## Table of mean nearest-neighbour distance and formation energy for crystals that contain oxygen

With MACE-MPA-0+D3(BJ) in MACE 0.3.16, the mean nearest-neighbour distance and formation energy were calculated for 8 crystals that contain oxygen, and the table collects the results. No calculation is needed for the mean atomic mass, which follows from the formula.

```
crystal,structure,mean nearest-neighbour distance (Å),mean atomic mass (u),formation energy (eV/atom)
SiGeO4,C2/c,1.6574,27.45,-2.355
Al3GaO6,R32,1.8695,24.67,-2.962
ScAlO3,P6_3/mmc,1.9161,23.99,-3.499
YGa3O6,R3,1.9742,39.41,-2.447
InGaZnO4,Imma,2.0357,44.85,-1.831
BaSrZrHfO6,I-4,2.2153,59.07,-3.546
BaCaZr2O6,P4/mmm,2.2519,45.59,-3.382
BaCaZr2O6,Fm-3m,2.2670,45.59,-3.377
```

- The mean nearest-neighbour distance ranges from 1.6574 Å for SiGeO4 to 2.2670 Å for BaCaZr2O6 (Fm-3m).
- The mean nearest-neighbour distance and the mean atomic mass tend to increase together across the table.
- The tendency does not hold for ScAlO3 and SiGeO4: the mean nearest-neighbour distance of ScAlO3 is larger (1.9161 Å against 1.6574 Å), but its mean atomic mass, 23.99 u, is lower than that of SiGeO4, 27.45 u.